**Table: volume per atom and band gap for crystals of space group R32**

The table lists volume per atom and band gap for 13 crystals of space group R32, calculated with r2SCAN+D3(BJ)-ATM in the unnamed plane-wave code.

| crystal | volume per atom (Å³) | band gap (eV) |
|---|---|---|
| GaInTe3 | 29.90 | 0.00 |
| Ag5Sn | 17.97 | 0.00 |
| GaInSe3 | 23.39 | 0.00 |
| GaInS3 | 20.00 | 0.98 |
| BaTiAl2O6 | 10.69 | 1.88 |
| GaIn3O6 | 11.89 | 1.97 |
| GaInO3 | 11.08 | 2.41 |
| LaAl2BiO6 | 10.77 | 3.24 |
| BaZrAl2O6 | 10.77 | 3.54 |
| BaHfAl2O6 | 10.74 | 3.80 |
| LaScAl2O6 | 10.20 | 4.23 |
| LaLuGa2O6 | 11.22 | 4.58 |
| LaLuAl2O6 | 10.38 | 5.43 |

A larger band gap mostly comes with a smaller volume per atom. Exceptions exist, among them LaLuGa2O6 and BaTiAl2O6. The band gap of LaLuGa2O6 is larger (4.58 eV versus 1.88 eV), while its volume per atom is larger (11.22 Å³ versus 10.69 Å³). Of all entries, LaScAl2O6 shows the smallest volume per atom, 10.20 Å³, and GaInTe3 the largest volume per atom, 29.90 Å³. Down one group, the volume per atom shows no steady trend: BaTiAl2O6 10.69 Å³, BaZrAl2O6 10.77 Å³, BaHfAl2O6 10.74 Å³. Averaged over the 9 crystals that contain oxygen, the volume per atom is 10.86 Å³. The others average 22.81 Å³.